A table of volume per atom and formation energy for crystals that contain indium

For this table we took 10 crystals that contain indium and ran r2SCAN calculations in the unnamed code to get their volume per atom and formation energy. Unlike the other columns, the mean atomic mass needed no calculation, since the formula fixed it. Calculations of this sort did not show which of these crystals can be made, and some of them have only ever existed on paper.

```
crystal         structure  volume per atom (Å³)  formation energy (eV/atom)  mean atomic mass (u)
InAu            CsCl type                 20.66                       -0.11                 155.9
Ta4InTe4Se4         F-43m                 26.44                       -0.66                 128.1
In3Ru2Pb             Pmna                 21.65                        0.00                 125.6
In3Ag               P-3m1                 23.72                        0.04                 113.1
In2Ag        antifluorite                 24.12                       -0.06                 112.5
Ga3In4As7             R3m                 26.02                       -0.39                  85.2
In3AsP2             P-4m2                 26.64                       -0.38                  80.2
CaInAsSe              R3m                 31.87                       -1.09                  77.2
ScAlIn4As5N          P3m1                 25.18                       -0.43                  76.7
In6AsN5              P31m                 17.25                       -0.06                  69.5
```

Of all the crystals, CaInAsSe had the largest volume per atom, 31.87 Å³, and In6AsN5 had the smallest volume per atom, 17.25 Å³. As a tendency rather than a strict rule, the crystals with the higher formation energies had the smaller volumes per atom. One exception was In3Ag against In6AsN5. In3Ag had the higher formation energy (0.04 eV/atom against -0.06 eV/atom), yet its volume per atom was larger, 23.72 Å³ against 17.25 Å³. We saw the same thing again with In3AsP2 and ScAlIn4As5N. Of the two, In3AsP2 had the higher formation energy (-0.38 eV/atom versus -0.43 eV/atom), and still it had the larger volume per atom, 26.64 Å³ versus 25.18 Å³.